# Point defects in crystals that contain indium: substitution energy, distance to the site's neighbours and change in volume per atom

We calculated the substitution energy, distance to the site's neighbours and change in volume per atom of 9 point defects in crystals that contain indium with PET-OMAD-S in UPET 0.3.1, and the results are listed below.

| crystal | crystal structure | defect | substitution energy (eV) | mean distance to neighbours (Å) | change in volume (%) |
|---|---|---|---|---|---|
| GaInAu | half-Heusler | Pb-doped, cell of 24 atoms | 0.56 | 2.832 | 1.5 |
| InAs | rock salt | P-doped, cell of 32 atoms | 0.11 | 2.761 | -0.6 |
| GaIn2As3 | P3m1 | Sb-doped, cell of 36 atoms | 0.47 | 2.754 | 1.2 |
| In2TeC | R3m | As-doped, cell of 28 atoms | -3.09 | 2.693 | 3.6 |
| In4As3P | Pmm2 | S-doped, cell of 32 atoms | -0.60 | 2.649 | -0.3 |
| In2AsP | P-4m2 | Si-doped, cell of 32 atoms | 1.34 | 2.548 | -0.1 |
| Al3InC3 | P-6m2 | As-doped, cell of 28 atoms | -1.26 | 2.389 | 4.2 |
| LiInMo3O8 | P3m1 | Ga-doped, cell of 26 atoms | 1.67 | 1.986 | 0.3 |
| Ga4InN5 | R3m | Si-doped, cell of 30 atoms | -1.09 | 1.805 | -1.0 |

The change in volume per atom ranges from -1.0 % for Si-doped Ga4InN5 up to 4.2 % for As-doped Al3InC3. We looked for a connection between the change in volume per atom and the distance to the site's neighbours in these data, but there is no clear one. On average, the change in volume per atom is 0.0 % for the 4 crystals that contain arsenic and 1.7 % for the rest.